## Results: density of states near the Fermi level and work function for films with (100) faces

I used SIESTA 5.4.2 with WC to calculate the density of states near the Fermi level and work function of the 8 films with (100) faces in this table. The geometries come from an earlier relaxation with r2SCAN.

| crystal | crystal structure | film | DOS within 0.2 eV of the Fermi level (states/eV per atom) | work function (eV) |
|---|---|---|---|---|
| VO2(100) | Pnma | 18.5 Å | 0.4 | 5.609 |
| Al6CuRu2(100) | C2/m | 4.2 Å | 0.5 | 3.411 |
| ZrTiSi3Ge(100) | C2 | 8.7 Å | 0.5 | 3.893 |
| GaNi7P2(100) | I4/mmm | 5.4 Å | 0.6 | 4.422 |
| Cu3SbSe4(100) | I-42m | 8.4 Å | 0.7 | 4.938 |
| LaOs2Si2(100) | I4/mmm | 8.4 Å | 0.9 | 4.020 |
| WMo2(100) | Fmmm | 6.3 Å | 1.2 | 3.620 |
| VRh8(100) | I4/mmm | 8.0 Å | 1.2 | 4.245 |

VO2(100) has the largest work function in the table, 5.609 eV, and Al6CuRu2(100) has the smallest work function, 3.411 eV. There is no clear tendency linking work function and density of states near the Fermi level among these entries.